Listed below are 7 crystals that contain lithium with their minimum direct gaps. These are calculated values, obtained with G0W0@LDA in ABINIT 10.8.3. The crystal structures had been relaxed beforehand with PBEsol. The column for mean atomic mass requires no calculation, since it follows from the formula.

| crystal | structure | mean atomic mass (u) | minimum direct gap (eV) |
|---|---|---|---|
| LiBr | rock salt | 43.42 | 7.3 |
| Li4SO | P-43m | 12.64 | 4.8 |
| LiTaO3 | cubic perovskite | 47.18 | 4.8 |
| LiCuO | Cmme | 28.83 | 2.4 |
| LiCuO | Cmcm | 28.83 | 2.2 |
| LiZnN | half-Heusler | 28.78 | 1.7 |
| LiZnAs | half-Heusler | 49.08 | 1.2 |

Across these crystals, the mean atomic mass and the minimum direct gap vary without any clear relation to each other.